Calculated values of mean nearest-neighbour distance, lattice parameter c and density are reported here for 6 crystals of space group R-3 that contain oxygen. All calculations used PBEsol+U as implemented in SIESTA.

```
crystal    mean nearest-neighbour distance (Å)    c (Å)  density (g/cm³)
Li2TiMoO6                               1.9364  13.4313             4.18
Na6CuAgO4                               2.1039  14.0373             3.41
Li2MoSnO6                               1.9428  14.0616             5.04
Li2HfMoO6                               1.9486  14.0893             5.95
CaTiO3                                  1.9896  14.9748             3.72
CaSnO3                                  2.1246  15.2261             5.06
```

Of all entries, CaSnO3 shows the largest mean nearest-neighbour distance (2.1246 Å) and Li2TiMoO6 the smallest (1.9364 Å). Crystals with a larger mean nearest-neighbour distance tend to have a larger lattice parameter c as well. The tendency does not hold for Na6CuAgO4 compared with Li2HfMoO6. With mean nearest-neighbour distance values of 2.1039 Å and 1.9486 Å, their lattice parameters c are 14.0373 Å and 14.0893 Å, so the lattice parameter c of Na6CuAgO4 is smaller.